Calculations with r2SCAN+rVV10 in VASP supplied the degree of spin polarisation near the Fermi level and maximum atomic spin moment shown here for 15 crystals of two elements. All crystal structures had been relaxed with PBE before these calculations.

\begin{tabular}{lrr}
\hline
crystal & degree of spin polarisation (\%) & max. spin moment of an atom (μB) \\
\hline
Ni3Au (Fm-3m) & 69.17 & 0.72 \\
Co3N (P6\_322) & 73.68 & 1.33 \\
FeN (NiAs type) & 26.49 & 1.78 \\
AlCo (R-3m) & 48.94 & 1.79 \\
Co5Ir (Amm2) & 49.71 & 1.94 \\
CoPt (CsCl type) & 77.44 & 2.20 \\
Fe3N (P6\_322) & 26.37 & 2.49 \\
FeCo (Cmmm) & 63.91 & 2.75 \\
Fe4Co (I4/mmm) & 43.93 & 2.83 \\
FeCo (R-3m) & 67.22 & 2.86 \\
FeNi (R-3m) & 71.19 & 2.87 \\
Fe3Pt (Cu3Au type) & 79.74 & 3.06 \\
FeAg3 (Cu3Au type) & 74.71 & 3.23 \\
Mn3Pt (Cu3Au type) & 17.82 & 3.32 \\
MnPt3 (Cu3Au type) & 20.42 & 4.06 \\
\hline
\end{tabular}

Here, maximum atomic spin moment and degree of spin polarisation near the Fermi level show no consistent connection. Fe4Co and FeNi have nearly the same maximum atomic spin moment (2.83 μB and 2.87 μB) but clearly different degree of spin polarisation near the Fermi level: 43.93 % against 71.19 %.